We calculated band gaps for 14 crystals that contain chlorine. The method was PBEsol. The program was GPAW with local orbitals. The results are listed below. The mean atomic mass is not a result of the calculations. It follows from the formula. PBEsol tends to give band gaps below the measured values. The data do not establish that all of these crystals can be made. A number of them have only been calculated.

| crystal | structure | mean atomic mass (u) | band gap (eV) |
|---|---|---|---|
| PbCl2 | Pnma | 92.70 | 3.74 |
| HgPb2Cl6 | I4/mmm | 91.97 | 0.59 |
| Cs2HgBiCl6 | P4/mmm | 88.81 | 0.00 |
| Cs2InBiCl6 | P4/mmm | 80.23 | 0.00 |
| Ba4Cu2P3Cl3 | C2/m | 72.97 | 0.30 |
| Ba4Co2P3Cl3 | C2/m | 72.20 | 0.00 |
| BaCl2 | P-62m | 69.41 | 4.38 |
| CsInCl4 | P4_2/nmc | 64.92 | 3.67 |
| Cu5PS4Cl2 | Amm2 | 45.65 | 1.13 |
| Mn2PCl | P3m1 | 44.08 | 0.00 |
| Ti2NClF2 | Pmmm | 30.53 | 0.00 |
| Li6CdCl8 | Fm-3m | 29.18 | 4.28 |
| Li6ZnCl8 | Fm-3m | 26.04 | 4.64 |
| Li6CoCl8 | Fm-3m | 25.61 | 0.00 |

PbCl2 and HgPb2Cl6 are close in mean atomic mass (92.70 u and 91.97 u). They are far apart in band gap (3.74 eV and 0.59 eV). The band gap does not follow the mean atomic mass in any clear way here. The 4 crystals that contain phosphorus have a mean band gap of 0.36 eV. The others have a mean of 2.13 eV.